**Calculated mean nearest-neighbour distance and surface energy of films with (101) faces**

Each row of the table is one of 14 films with (101) faces. The columns give the mean nearest-neighbour distance and surface energy. These are results of PBEsol calculations in the unnamed code.

```
crystal         crystal structure    film  mean nearest-neighbour distance (Å)  surface energy (J/m²)
CaWO4(101)                 I4_1/a   9.5 Å                               1.8754                  0.617
GdNbO4(101)                I4_1/a   9.4 Å                               1.9421                  1.054
Ti2N(101)                I4_1/amd  11.2 Å                               2.0020                  2.673
Fe2B(101)                  I4/mcm   8.0 Å                               2.0620                  3.161
SrAlGaSe4(101)             P4/nbm   4.8 Å                               2.4834                  0.317
Hf3Si2(101)                P4/mbm   4.8 Å                               2.6109                  2.536
Mg2Pt(101)                 I4/mcm  10.5 Å                               2.6396                  1.256
FeBi2(101)                 I4/mcm   6.5 Å                               2.6430                  0.506
Ti2Pd(101)                 I4/mmm   8.8 Å                               2.6474                  2.253
Nb8Au(101)                 I4/mmm  12.7 Å                               2.7243                  2.613
TiAu4(101)                   I4/m  10.1 Å                               2.7340                  1.736
Th2Cu(101)                 I4/mcm  11.1 Å                               2.8756                  1.431
Th2Al(101)                 I4/mcm   6.7 Å                               3.0176                  1.402
InBi(101)                  P4/nmm  13.8 Å                               3.0865                  0.387
```

InBi(101) has the largest mean nearest-neighbour distance, with 3.0865 Å. CaWO4(101) has the smallest, with 1.8754 Å. Compare the mean nearest-neighbour distance with the surface energy. No clear pattern appears.